Using SevenNet and SevenNet-l3i5, the elastic constant C12 and shear modulus were calculated for 12 crystals that contain copper, as listed in the table below.

| crystal | structure | C12 (GPa) | shear modulus (GPa) |
|---|---|---|---|
| AlCoCuIr | I-4m2 | 228.5 | 43 |
| Ti2CuPt | P4/mmm | 154.2 | 19 |
| Cu3Si4O12 | Im-3 | 138.0 | 139 |
| BeCu3O4 | P3m1 | 113.0 | 25 |
| YTaCu8Ag2 | R3m | 109.6 | 37 |
| MnCu3N | P4/mmm | 100.5 | 44 |
| Al10CuPt4 | I4/mmm | 92.2 | 16 |
| Al2Cu2Ag | R3m | 87.2 | 33 |
| LiZnCu2 | P4/mmm | 75.8 | 30 |
| CaCuH3 | cubic perovskite | 58.3 | 17 |
| TlCu3O2 | R-3m | 48.0 | 8 |
| KCuAs | P6_3/mmc | 46.0 | 13 |

AlCoCuIr has the highest elastic constant C12 in the table, at 228.5 GPa, and KCuAs the lowest, at 46.0 GPa. A higher shear modulus tends to come with a higher elastic constant C12 in this table. MnCu3N does not fit this tendency. Its shear modulus is higher than that of Ti2CuPt (44 GPa against 19 GPa), yet its elastic constant C12 is lower (100.5 GPa against 154.2 GPa).